I ran PBE calculations in SIESTA for 7 films that contain aluminium and collected their minimum direct gap and ionisation energy in the table below. All structures used here had already been relaxed with PBEsol.

| crystal | crystal structure | film | minimum direct gap (eV) | ionisation energy (eV) |
|---|---|---|---|---|
| ScZnAlO4(11-20) | R3m | 4.8 Å | 3.04 | 5.66 |
| LaAlH6(11-20) | R-3m | 9.7 Å | 2.75 | 5.14 |
| GaAlAs2(010) | Pmc2_1 | 13.8 Å | 1.39 | 5.03 |
| AlGaIn2As4(010) | Cm | 10.4 Å | 1.11 | 4.89 |
| AlGaAsN(11-20) | P3m1 | 5.3 Å | 0.92 | 4.96 |
| YAlInN3(11-20) | P3m1 | 9.7 Å | 0.53 | 3.52 |
| AlIn2Cu3O6(010) | C2/m | 4.7 Å | 0.52 | 4.14 |

I see a tendency for the minimum direct gap to follow the ionisation energy: where the ionisation energy is higher, the minimum direct gap is mostly larger too. An example against the trend: AlGaAsN(11-20) has a higher ionisation energy than AlGaIn2As4(010), 4.96 eV compared with 4.89 eV, and still a smaller minimum direct gap, 0.92 eV compared with 1.11 eV. No crystal in the table exceeds ScZnAlO4(11-20) in minimum direct gap (3.04 eV), and none falls below AlIn2Cu3O6(010) (0.52 eV).